Calculated distance to the site's neighbours and maximum atomic spin moment of selenium-doped crystals

The table below lists the distance to the site's neighbours and maximum atomic spin moment of 13 selenium-doped crystals. All values were calculated with PBEsol in VASP.

```
crystal     crystal structure                                                                defect  mean distance to neighbours (Å)  max. spin moment of an atom (μB)
Ba2PCl                   R-3m                                            Se-doped, cell of 28 atoms                           3.2832                              0.06
Si2GeN4                    Pm                                            Se-doped, cell of 28 atoms                           2.2841                              0.09
Na6BrClO2               Fm-3m                                            Se-doped, cell of 40 atoms                           3.1095                              0.14
InP               zinc blende                                            Se-doped, cell of 32 atoms                           2.5768                              0.17
GaAgTe2                 I-42d                                            Se-doped, cell of 32 atoms                           2.8766                              0.18
LiBrO4                      –                                     Se-doped, sheet, cell of 24 atoms                           1.6641                              0.19
CuCSN                  P6_3mc                                            Se-doped, cell of 32 atoms                           1.7072                              0.28
NaCl                     Immm  Se-doped, +0.75% biaxial strain in the (110) plane, cell of 32 atoms                           2.9137                              0.48
FeCo3S8                   R-3                                            Se-doped, cell of 24 atoms                           2.3079                              0.64
K2OsBr6                 Fm-3m                                            Se-doped, cell of 36 atoms                           2.2459                              1.37
Sc2FeSO3                P-6m2                                            Se-doped, cell of 28 atoms                           2.6814                              3.45
Mn2CuAgSb2              P-4m2                                            Se-doped, cell of 24 atoms                           2.8401                              3.61
MnS                      R-3m                                            Se-doped, cell of 28 atoms                           2.6324                              4.04
```

The largest maximum atomic spin moment belongs to Se-doped MnS (4.04 μB), and the smallest to Se-doped Ba2PCl (0.06 μB). For this set of crystals, there is no clear link between the distance to the site's neighbours and the maximum atomic spin moment.

Averaged over the 4 crystals that contain sulfur, the maximum atomic spin moment is 2.10 μB. Over all the others, it is 0.70 μB. A similar distance to the site's neighbours does not mean a similar maximum atomic spin moment: Se-doped GaAgTe2 and Se-doped Mn2CuAgSb2 have 2.8766 Å and 2.8401 Å, but 0.18 μB and 3.61 μB.